**Table of bulk modulus, shear modulus, mean nearest-neighbour distance and density for crystals that contain oxygen**

Calculations with AM05+U in VASP provided the bulk modulus, shear modulus, mean nearest-neighbour distance and density of the 9 crystals that contain oxygen listed here.

| crystal | bulk modulus (GPa) | shear modulus (GPa) | mean nearest-neighbour distance (Å) | density (g/cm³) |
|---|---|---|---|---|
| BaSrTiSnO6 (F-43m) | 164 | 101 | 2.16 | 6.16 |
| SrTiO3 (cubic perovskite) | 177 | 115 | 2.12 | 5.05 |
| SrCaTi2O6 (Fm-3m) | 179 | 112 | 2.11 | 4.48 |
| ZrO2 (P4_2/mnm) | 207 | 95 | 2.10 | 5.35 |
| TiO2 (P4_2/mnm) | 216 | 109 | 1.97 | 4.10 |
| GeO2 (P4_2/mnm) | 235 | 131 | 1.90 | 6.02 |
| GaInCu2O4 (P-3m1) | 140 | 41 | 1.89 | 6.33 |
| ScGaCu2O4 (P-3m1) | 147 | 48 | 1.88 | 5.38 |
| SiO2 (P4_2/mnm) | 291 | 212 | 1.77 | 4.23 |

SiO2 shows the highest bulk modulus in the table, 291 GPa, while GaInCu2O4 shows the lowest, 140 GPa. The shear modulus and the bulk modulus tend to rise together: a higher shear modulus usually comes with a higher bulk modulus. SrTiO3 and ZrO2 run against this tendency. The shear modulus is 115 GPa for SrTiO3 and 95 GPa for ZrO2, but the bulk modulus of SrTiO3, 177 GPa, is lower than that of ZrO2, 207 GPa.